Crystals that contain chlorine: band gap and formation energy

The table lists the band gap and formation energy of 13 crystals that contain chlorine, all calculated with rVV10 in Quantum ESPRESSO 7.5.

| crystal | structure | band gap (eV) | formation energy (eV/atom) |
|---|---|---|---|
| MgZnCl4 | P2/m | 3.849 | -1.69 |
| MgCl2 | CdI2 type | 5.113 | -2.10 |
| HgH4C3NCl2 | P-1 | 2.521 | -0.31 |
| Al2NCl | P3m1 | 0.000 | -0.83 |
| C4S3Cl4 | P-1 | 1.470 | -0.06 |
| Ge4NClF4 | Cm | 2.495 | -1.40 |
| Pb4NClF4 | Cm | 1.801 | -1.50 |
| Ga2NCl | P3m1 | 0.000 | -0.43 |
| In2NCl | P3m1 | 0.000 | -0.21 |
| CaZnCl4 | P2/m | 3.362 | -1.92 |
| CdCl2 | R-3m | 3.019 | -1.28 |
| ZnCdCl4 | P2/m | 3.270 | -1.27 |
| Sn4NClF4 | Cm | 1.725 | -1.56 |

The band gap showed no steady trend down the group in the series Ge4NClF4 2.495 eV, Sn4NClF4 1.725 eV, Pb4NClF4 1.801 eV. Crystals with a larger band gap mostly had a lower formation energy. The tendency did not hold for ZnCdCl4 and Sn4NClF4. ZnCdCl4 had a band gap of 3.270 eV and a formation energy of -1.27 eV/atom, while Sn4NClF4 had 1.725 eV and -1.56 eV/atom, so the larger band gap came with the higher formation energy. Of the crystals in the table, 7 contain nitrogen. Their band gap averaged 1.220 eV, whereas the others averaged 3.347 eV.